### Calculated values: maximum atomic spin moment, maximum gap near the Fermi level, change in volume per atom and distance to the site's neighbours of point defects in crystals that contain oxygen

For 12 point defects in crystals that contain oxygen, the maximum atomic spin moment, maximum gap near the Fermi level, change in volume per atom and distance to the site's neighbours were computed with r2SCANh using the unnamed code, and the results are given in the table.

```json
[
  {"crystal": "GeNi2O4", "crystal structure": "spinel", "defect": "H-doped, cell of 28 atoms", "max. spin moment of an atom (μB)": 1.73, "max. gap near the Fermi level (eV)": 2.1, "change in volume (%)": 0.453, "mean distance to neighbours (Å)": 1.56},
  {"crystal": "CrIn2TeO8", "crystal structure": "Cmmm", "defect": "N-doped, cell of 24 atoms", "max. spin moment of an atom (μB)": 1.87, "max. gap near the Fermi level (eV)": 1.7, "change in volume (%)": 0.649, "mean distance to neighbours (Å)": 1.65},
  {"crystal": "SiO2", "crystal structure": "I-42d", "defect": "6.25% Fe", "max. spin moment of an atom (μB)": 3.20, "max. gap near the Fermi level (eV)": 2.4, "change in volume (%)": 0.121, "mean distance to neighbours (Å)": 1.76},
  {"crystal": "HfO2", "crystal structure": "P4_2/nmc", "defect": "Fe-doped, cell of 48 atoms", "max. spin moment of an atom (μB)": 3.35, "max. gap near the Fermi level (eV)": 1.9, "change in volume (%)": 0.785, "mean distance to neighbours (Å)": 1.80},
  {"crystal": "LiLa2FeO6", "crystal structure": "R-3", "defect": "Ru-doped, cell of 40 atoms", "max. spin moment of an atom (μB)": 2.62, "max. gap near the Fermi level (eV)": 2.0, "change in volume (%)": 1.991, "mean distance to neighbours (Å)": 1.93},
  {"crystal": "Si2N2O", "crystal structure": "Cmc2_1", "defect": "Mo-doped, cell of 60 atoms", "max. spin moment of an atom (μB)": 1.07, "max. gap near the Fermi level (eV)": 2.9, "change in volume (%)": 1.508, "mean distance to neighbours (Å)": 1.93},
  {"crystal": "ScTaO4", "crystal structure": "P2/c", "defect": "12.5% Ir", "max. spin moment of an atom (μB)": 0.97, "max. gap near the Fermi level (eV)": 2.1, "change in volume (%)": -0.323, "mean distance to neighbours (Å)": 1.97},
  {"crystal": "Sc2Ge2O7", "crystal structure": "C2/m", "defect": "P-doped, cell of 33 atoms", "max. spin moment of an atom (μB)": 0.40, "max. gap near the Fermi level (eV)": 2.0, "change in volume (%)": 3.808, "mean distance to neighbours (Å)": 2.14},
  {"crystal": "Ca2SnO4", "crystal structure": "Pbam", "defect": "Cd-doped, cell of 28 atoms", "max. spin moment of an atom (μB)": 0.31, "max. gap near the Fermi level (eV)": 2.6, "change in volume (%)": 1.042, "mean distance to neighbours (Å)": 2.21},
  {"crystal": "TaNO", "crystal structure": "C2/m", "defect": "Pb-doped, cell of 48 atoms", "max. spin moment of an atom (μB)": 0.65, "max. gap near the Fermi level (eV)": 1.6, "change in volume (%)": 1.666, "mean distance to neighbours (Å)": 2.26},
  {"crystal": "Mg2VO3", "crystal structure": "Immm", "defect": "S-doped, cell of 36 atoms", "max. spin moment of an atom (μB)": 2.35, "max. gap near the Fermi level (eV)": 3.1, "change in volume (%)": 4.505, "mean distance to neighbours (Å)": 2.30},
  {"crystal": "SrTiO3", "crystal structure": "I4/mcm", "defect": "K-doped, cell of 40 atoms", "max. spin moment of an atom (μB)": 0.43, "max. gap near the Fermi level (eV)": 1.8, "change in volume (%)": 5.757, "mean distance to neighbours (Å)": 2.33}
]
```

A trend linking the maximum gap near the Fermi level to the change in volume per atom cannot be discerned among these values. Among these crystals, S-doped Mg2VO3 shows the largest maximum gap near the Fermi level (3.1 eV), while Pb-doped TaNO shows the smallest (1.6 eV).